# Computed mean nearest-neighbour distance and surface energy of films with (010) faces

For 10 films with (010) faces, the table reports mean nearest-neighbour distance and surface energy. All entries come from rigid-ion Morse calculations run in LAMMPS.

| crystal | crystal structure | film | mean nearest-neighbour distance (Å) | surface energy (J/m²) |
|---|---|---|---|---|
| ZrO2(010) | P2_1/c | 7.8 Å | 2.052 | 3.8 |
| Mg3ZnO4(010) | C2/m | 4.5 Å | 2.056 | 2.0 |
| ZrGeO4(010) | Cmmm | 6.8 Å | 1.907 | 2.0 |
| TiSnO4(010) | Cmmm | 13.4 Å | 1.948 | 1.8 |
| TiSiO4(010) | Cmmm | 9.4 Å | 1.809 | 1.8 |
| TiGeO4(010) | Cmmm | 9.6 Å | 1.868 | 1.8 |
| GeO2(010) | Pbcn | 10.8 Å | 1.798 | 1.7 |
| Sc2TiSiO7(010) | Cm | 12.9 Å | 1.754 | 1.5 |
| SrZnO2(010) | Pnma | 5.0 Å | 2.056 | 1.4 |
| SrCa3O4(010) | C2/m | 3.4 Å | 2.304 | 1.2 |

ZrO2(010) has the highest surface energy in the table, at 3.8 J/m², and SrCa3O4(010) the lowest, at 1.2 J/m². Here, surface energy and mean nearest-neighbour distance show no consistent connection.